### Volume per atom, bulk modulus, elastic constant C33 and elastic constant C44 in crystals of two elements

This table covers 7 crystals of two elements. For each, it gives the volume per atom, bulk modulus, elastic constant C33 and elastic constant C44. We calculated them with PET-OMAD-S in UPET 0.3.1.

```
crystal  structure  volume per atom (Å³)  bulk modulus (GPa)  C33 (GPa)  C44 (GPa)
K3P       P6_3/mmc                 34.14                  14         33       5.19
LiBi        P4/mmm                 23.09                  38         53       9.68
In4Se3        R-3m                 25.28                  50         66      24.02
SiSe2     P4_12_12                 25.18                  18         21      26.01
HfNb2        P-3m1                 18.66                 123        146      26.41
ZrO2      P4_2/nmc                 11.08                 183        297      40.77
Nb5Sn3      I4/mcm                 19.03                 157        232      71.73
```

The lowest bulk modulus belongs to K3P (14 GPa). The highest belongs to ZrO2 (183 GPa). Crystals with a higher elastic constant C33 mostly have a higher bulk modulus as well. K3P and SiSe2 go against this trend. K3P has the higher elastic constant C33 of the two, 33 GPa against 21 GPa. Yet its bulk modulus is lower: 14 GPa against 18 GPa.